The table lists the volume per atom, density, formation energy and net spin moment per atom of 6 crystals that contain cobalt. All values were calculated with rVV10 in the unnamed plane-wave code.

| crystal | volume per atom (Å³) | density (g/cm³) | formation energy (eV/atom) | net moment per atom (μB) |
|---|---|---|---|---|
| CrCoCuS4 (P222) | 20.1 | 3.57 | −0.52 | 0.281 |
| CrCoS2Br2 (Pmm2) | 21.3 | 4.35 | −0.73 | 0.503 |
| Al2Co (CdI2 type) | 13.7 | 4.57 | −0.22 | 0.169 |
| Co2CCl2 (P-3m1) | 13.9 | 4.79 | −0.13 | 0.362 |
| CoAuH4O4 (P-1) | 10.0 | 5.39 | −0.83 | 0.181 |
| CdCoSe2 (P-4m2) | 24.3 | 5.64 | −0.01 | 0.729 |

In most cases, the volume per atom is larger where the net spin moment per atom is larger. This is a tendency, not a rule. The trend does not hold for Co2CCl2 and CrCoCuS4. Net spin moment per atom: 0.362 μB for Co2CCl2, 0.281 μB for CrCoCuS4. Volume per atom: 13.9 Å³ for Co2CCl2, 20.1 Å³ for CrCoCuS4. So Co2CCl2 has the larger net spin moment per atom, but its volume per atom is smaller. The net spin moment per atom is largest for CdCoSe2 and smallest for Al2Co. The values are 0.729 μB and 0.169 μB.